# The band gap and effective electron mass of crystals of space group C2/m that contain oxygen

Calculated band gap and effective electron mass are given for 15 crystals of space group C2/m that contain oxygen. The calculations were done with PBE in VASP. A separate method, PBEsol, was used earlier to relax the structures. No calculation gives the mean atomic mass. It is read from the formula. The band gaps obtained with PBE are usually smaller than measured band gaps. Whether each of these crystals can actually be made is not shown by such calculations. Some are known only on paper.

```
crystal     mean atomic mass (u)  band gap (eV)  electron mass (mₑ)
MgSiO3                     20.08            4.6                0.39
Li2AlGaO4                  21.82            4.8                0.47
Al4GeO8                    23.73            3.9                0.41
SiGeO4                     27.45            3.0                0.36
MgGeO3                     28.99            2.8                0.34
Y2Si2O7                    31.45            5.0                0.53
SnCO4                      32.45            1.4                0.51
Ga2O3                      37.49            2.3                0.24
AlInCu2O4                  41.61            1.0                0.53
ScIn2Cu3O6                 46.77            1.1                0.59
ScTaO4                     48.32            3.6                0.94
GaIn2Cu3O6                 48.83            0.5                0.48
InCu7O4                    51.97            0.3                0.16
Pb2OF5                     65.67            1.0                0.49
Bi4PClO4                   96.63            0.3                0.17
```

In most cases, a higher mean atomic mass goes with a smaller band gap. Exceptions may occur. ScTaO4 is an exception. Its mean atomic mass is higher than that of SnCO4 (48.32 u against 32.45 u). Yet its band gap, 3.6 eV, is larger than that of SnCO4, 1.4 eV. Y2Si2O7 and Al4GeO8 also go against the tendency. Y2Si2O7 has the higher mean atomic mass (31.45 u against 23.73 u). Yet its band gap is larger than that of Al4GeO8: 5.0 eV against 3.9 eV. The mean atomic mass is almost equal for ScTaO4 (48.32 u) and GaIn2Cu3O6 (48.83 u). The band gap, however, is 3.6 eV for ScTaO4 and 0.5 eV for GaIn2Cu3O6. The crystals that contain silicon number 3. A mean band gap of 4.2 eV is found for them, against 1.9 eV for the rest.